For 7 crystals of space group Pca2_1, we calculated the lattice parameter a and formation energy with PET-MAD-S 1.6 in UPET, and the results are collected below.

\begin{tabular}{lrr}
\hline
crystal & a (Å) & formation energy (eV/atom) \\
\hline
ZrS2 & 6.40 & -1.72 \\
WMoC & 6.04 & -0.10 \\
ZnSnN2 & 5.85 & -0.06 \\
PdSnS & 6.19 & -0.55 \\
In2AsP & 7.35 & -0.24 \\
BeSiN2 & 4.98 & -1.32 \\
TiS2 & 6.04 & -1.32 \\
\hline
\end{tabular}

Of all the entries, ZnSnN2 comes out with the highest formation energy (−0.06 eV/atom) and ZrS2 with the lowest formation energy (−1.72 eV/atom). Knowing the formation energy of a crystal in this table tells one little about its lattice parameter a. The mean formation energy is −1.20 eV/atom for the 3 crystals that contain sulfur and −0.43 eV/atom for all the others.